The table below gives the maximum atomic spin moments of 7 crystals that contain sulfur, as calculated with PBE in GPAW. Structural relaxation preceded these calculations and was carried out with rev-vdW-DF2. The values of mean atomic mass are taken from the formula of each crystal and were not calculated.

<table>
<tr><th>crystal</th><th>mean atomic mass (u)</th><th>max. spin moment of an atom (μB)</th></tr>
<tr><td>MnPS3 (C2/m)</td><td>36.42</td><td>4.157</td></tr>
<tr><td>NiPS3 (C2/m)</td><td>37.17</td><td>1.128</td></tr>
<tr><td>VMoS4 (P-6m2)</td><td>45.86</td><td>0.708</td></tr>
<tr><td>Mn2P2Se3S3 (R3)</td><td>50.49</td><td>4.073</td></tr>
<tr><td>Co2SeS (P4mm)</td><td>57.22</td><td>0.041</td></tr>
<tr><td>V2Mo2Se7S (P3m1)</td><td>73.22</td><td>0.850</td></tr>
<tr><td>ReSnTe2S2 (P-6m2)</td><td>104.04</td><td>0.001</td></tr>
</table>

The largest maximum atomic spin moment in the table belongs to MnPS3 (4.157 μB). The smallest is that of ReSnTe2S2 (0.001 μB). In general, a higher mean atomic mass is accompanied by a smaller maximum atomic spin moment, though the relation is not strict. An exception is found in Mn2P2Se3S3 and NiPS3. The mean atomic mass of Mn2P2Se3S3 is higher (50.49 u against 37.17 u), but its maximum atomic spin moment, at 4.073 μB, is larger than that of NiPS3, at 1.128 μB. Taking separately the 3 crystals that contain phosphorus, one obtains a mean maximum atomic spin moment of 3.119 μB. The remaining crystals give 0.400 μB.